# Crystals that contain germanium: maximum atomic spin moment and density

The table below lists the maximum atomic spin moment and density of 10 crystals that contain germanium, all calculated with LDA in VASP. The volumes from LDA are generally a little smaller than measured ones, and the densities correspondingly a little too high. Calculations like these do not tell us whether all of these crystals can actually be made, and some of them exist only on paper.

```
crystal,max. spin moment of an atom (μB),density (g/cm³)
MnPdGe (P-62m),3.1,9.44
NdAlGe (I4_1md),3.1,6.39
Mn2Co4GeSb (R-3m),3.0,9.51
FeSiGeO6 (P2),3.0,2.93
MnCo2Ge (Heusler),2.9,9.24
MnFeGe (P6_3/mmc),2.0,8.93
Fe3Ge2 (P-6m2),1.8,8.25
Mn2Al2GePb (P4mm),1.6,7.82
Ce2SiGe (Pmn2_1),0.4,7.07
Co7Si2Ge2 (P3m1),0.3,8.32
```

Averaged over the 3 entries that contain silicon, the maximum atomic spin moment is 1.2 μB, while the remaining crystals average 2.5 μB. Comparing the maximum atomic spin moment with the density row by row, no consistent pattern shows up.